**Films with (11-20) faces: calculated band gap, ionisation energy and electron affinity**

For 12 films with (11-20) faces I computed band gap, ionisation energy and electron affinity at the r2SCAN+D4 level in the unnamed plane-wave code. The table gives the values. The crystal structures were relaxed beforehand with r2SCAN.

| crystal | crystal structure | film | band gap (eV) | ionisation energy (eV) | electron affinity (eV) |
|---|---|---|---|---|---|
| Be4CdSe2S3(11-20) | R3m | 3.6 Å | 3.6 | 6.61 | 2.99 |
| Zn2BeSe2S(11-20) | P3m1 | 3.8 Å | 3.6 | 6.43 | 2.81 |
| MgZnSe2(11-20) | P3m1 | 8.3 Å | 3.0 | 6.30 | 3.32 |
| ZnSe(11-20) | wurtzite | 6.1 Å | 2.8 | 6.18 | 3.37 |
| Al2In2P3N(11-20) | P3m1 | 3.8 Å | 2.4 | 5.80 | 3.42 |
| CaSb2O6(11-20) | P-31m | 8.0 Å | 2.4 | 7.45 | 5.08 |
| ZnHgTeSe(11-20) | P3m1 | 8.5 Å | 1.5 | 5.48 | 3.96 |
| HgZnTe2(11-20) | R3m | 6.7 Å | 1.4 | 5.29 | 3.90 |
| MgS2(11-20) | R-3m | 21.9 Å | 1.4 | 5.32 | 3.93 |
| GaInAs2(11-20) | R3m | 6.2 Å | 0.6 | 5.20 | 4.57 |
| Cd3SeS2(11-20) | P-3m1 | 7.7 Å | 0.6 | 5.35 | 4.74 |
| GaInBiAs(11-20) | R3m | 13.2 Å | 0.5 | 4.55 | 4.07 |

The ionisation energy and the band gap tend to rise together: a higher ionisation energy usually comes with a larger band gap. This does not hold for CaSb2O6(11-20) and MgZnSe2(11-20). Although CaSb2O6(11-20) has the higher ionisation energy (7.45 eV against 6.30 eV), its band gap of 2.4 eV is smaller than that of MgZnSe2(11-20), 3.0 eV. The mean band gap is 1.2 eV for the 3 crystals that contain indium and 2.3 eV for those that do not.